**Crystals that contain cadmium: calculated bulk modulus and formation energy**

The values of bulk modulus and formation energy below were calculated, not measured. They cover 11 crystals that contain cadmium and were obtained with PBEsol in GPAW. The calculations say nothing about whether each crystal can be made. Some are only known on paper.

```
crystal	structure	bulk modulus (GPa)	formation energy (eV/atom)
CsRbCd2Br6	Fm-3m	29.8	-1.360
Cs2Cd2Br5Cl	I4/mmm	30.8	-1.411
InCdBiTe	R3m	38.5	-0.145
MgCd2Te2S	I-4m2	45.3	-0.583
CdSe3C	R-3c	46.6	0.269
Zn2Cd2Se3S	Pm	58.6	-0.623
CdSe2	Pa-3	59.2	-0.321
CdPbSe2	P4/mmm	59.8	-0.449
KCdF3	cubic perovskite	63.7	-2.394
MgZn2CdS4	P3m1	67.4	-0.906
Cd2SiGeP4	I-4	78.8	-0.158
```

The formation energy and the bulk modulus show no clear relation in this table.